## A table of minimum direct gaps for crystals of space group Pmm2 that contain oxygen

This table brings together 8 crystals of space group Pmm2 that contain oxygen and their minimum direct gaps. The numbers come from r2SCAN calculations run in VASP. All calculations start from crystal structures relaxed with PBE. Unlike the other columns, the mean atomic mass needs no calculation: it comes straight from the formula.

```
crystal    minimum direct gap (eV)  mean atomic mass (u)
KLaTi2O6                      2.83                    37
Sr2ZrTiO6                     3.34                    41
KLiTa2O6                      2.73                    50
CaSn2PbO6                     2.63                    58
Ba2HfTiO6                     3.15                    60
Zr2SnPbO6                     2.19                    60
SrSn2PbO6                     2.51                    63
BaSn2PbO6                     2.09                    68
```

As a rule of thumb, the mean atomic mass tends to be lower where the minimum direct gap is larger. There are exceptions. Ba2HfTiO6 goes against this: its minimum direct gap is larger than that of KLiTa2O6 (3.15 eV against 2.73 eV), yet its mean atomic mass is higher (60 u against 50 u). The 3 crystals that contain titanium have a mean minimum direct gap of 3.11 eV. The others average 2.43 eV.